We start from 13 point defects in crystals that contain carbon. For each of them the table gives the defect formation energy and density of states near the Fermi level, calculated at the PBEsol level with GPAW.

```
crystal	crystal structure	defect	defect formation energy (eV)	DOS within 0.4 eV of the Fermi level (states/eV per atom)
Ge5C	P3m1	H interstitial, cell of 25 atoms	-0.50	0.158
Ta2NbC3	P-3m1	Nb-on-Ta antisite, cell of 24 atoms	0.04	0.324
Ta3NbC4	Pmmm	C vacancy (site 1 of 3), cell of 31 atoms	0.60	0.339
HfTaC2	P4/mmm	C vacancy (next to 2 Hf and 4 Ta), cell of 31 atoms	0.76	0.244
Si5Ge6C	P3m1	Ge vacancy (site 2 of 6), cell of 35 atoms	1.75	0.195
TaSiC2	P6_3mc	Si-on-C antisite (next to 1 Si and 3 Ta), cell of 32 atoms	2.41	0.313
NbWC2	P-6m2	W vacancy, cell of 31 atoms	3.02	0.284
Ti2Mo2CN	I-4m2	N vacancy, cell of 29 atoms	3.40	0.712
Zr2CS	P6_3/mmc	S vacancy, cell of 31 atoms	4.34	0.270
Si6GeC5	Cm	Si vacancy (site 4 of 6), cell of 35 atoms	4.49	0.183
Zr2HfCN2	P-3m1	Zr vacancy, cell of 23 atoms	5.36	0.164
HfTa2C3	P-3m1	Ta vacancy, cell of 23 atoms	5.97	0.253
TiNbAlC	P-6m2	Al-on-C antisite, +0.5% biaxial strain in the (0001) plane, cell of 32 atoms	6.06	0.376
```

No crystal in the table exceeds the N vacancy in Ti2Mo2CN in density of states near the Fermi level (0.712 states/eV per atom), and none falls below the H interstitial in Ge5C (0.158 states/eV per atom). In this table the defect formation energy and the density of states near the Fermi level show no clear relation to each other. We treat the defects as neutral, and the defect energies are given for exchange of atoms with the pure elements.